# Distance to the site's neighbours and maximum gap near the Fermi level for a set of chlorine-doped crystals

This table records the distance to the site's neighbours and maximum gap near the Fermi level calculated for 14 chlorine-doped crystals. VASP 6.6.1 was used with r2SCAN+D3(BJ) throughout.

```
crystal,crystal structure,defect,mean distance to neighbours (Å),max. gap near the Fermi level (eV)
BiSbTe2Se,R3m,"Cl-doped, cell of 30 atoms",3.0116,0.3
W4Se5S3,P3m1,"Cl-doped, cell of 36 atoms",2.5036,0.5
HfSnSe3S,P3m1,"Cl-doped, cell of 24 atoms",2.7801,0.5
Mo2TeSe3,P-6m2,"Cl-doped, cell of 36 atoms",2.4704,0.6
Mo2Se3S,P3m1,"Cl-doped, cell of 24 atoms",2.5272,0.6
InSe,R3m,"Cl-doped, cell of 28 atoms",2.7208,0.7
WMoSe2S2,R3m,"Cl-doped, cell of 24 atoms",2.5181,0.7
ZrHfSeS3,P3m1,"Cl-doped, cell of 24 atoms",2.6726,0.8
ZrHf2Se4S2,Cm,"Cl-doped, cell of 27 atoms",2.6969,1.0
GaS,P6_3/mmc,"Cl-doped, cell of 32 atoms",2.5787,1.1
ZrHf2S6,P-3m1,"Cl-doped, cell of 36 atoms",2.6705,1.1
HfSeS,P3m1,"Cl-doped, cell of 27 atoms",2.6741,1.2
HfSnS4,P3m1,"Cl-doped, cell of 24 atoms",2.6535,1.5
BiSBr,Pnma,"Cl-doped, cell of 24 atoms",2.8958,2.3
```

No crystal in the table had a distance to the site's neighbours above that of Cl-doped BiSbTe2Se, which was 3.0116 Å, or below that of Cl-doped Mo2TeSe3, which was 2.4704 Å. In this set of crystals, the distance to the site's neighbours gave no clear indication of the maximum gap near the Fermi level. A mean distance to the site's neighbours of 2.5052 Å was found for the 3 crystals that contain molybdenum, compared with 2.7144 Å for the remaining ones.